**Calculated Poisson's ratio and Debye temperature for crystals of space group C2/m**

This table holds the Poisson's ratio and Debye temperature of 12 crystals of space group C2/m. The numbers come from PET-MAD-S 1.6+D3(BJ) calculations run in UPET. The mean atomic mass is not a calculated result. It follows from the formula.

| crystal | Poisson's ratio | mean atomic mass (u) | elastic Debye temperature (K) |
|---|---|---|---|
| ZrHfMo4O16 | 0.1548 | 41.34 | 325.5 |
| YSc5N6 | 0.1696 | 33.14 | 843.2 |
| Sc5AlN6 | 0.1832 | 27.98 | 932.6 |
| Sc5InN6 | 0.1966 | 35.30 | 791.1 |
| Sc2Al2GaN5 | 0.2021 | 28.36 | 919.0 |
| Cs2NbW2SbO12 | 0.2151 | 57.79 | 488.0 |
| Sc5In2N7 | 0.2202 | 39.46 | 715.0 |
| Y6ScAlN8 | 0.2274 | 44.84 | 614.8 |
| Li2ScBiS4 | 0.2306 | 49.51 | 344.0 |
| Rb5KF6 | 0.3047 | 48.37 | 241.0 |
| Rb4PdPtC4 | 0.3150 | 69.14 | 218.9 |
| NaIn2AgS4 | 0.3473 | 61.09 | 253.8 |

Crystals with a higher mean atomic mass tend to have a higher Poisson's ratio as well. Take ZrHfMo4O16 and Sc2Al2GaN5. The mean atomic mass of ZrHfMo4O16 is higher (41.34 u vs. 28.36 u), but its Poisson's ratio is lower (0.1548 vs. 0.2021). This goes against the trend. Cs2NbW2SbO12 and Y6ScAlN8 are also an exception. Cs2NbW2SbO12 has the higher mean atomic mass (57.79 u against 44.84 u). But its Poisson's ratio is lower: 0.2151 against 0.2274. Split the table into two groups. The 7 crystals that contain scandium have a mean Poisson's ratio of 0.2042. The rest have a mean of 0.2674. ZrHfMo4O16 has the lowest Poisson's ratio of all entries. NaIn2AgS4 has the highest Poisson's ratio.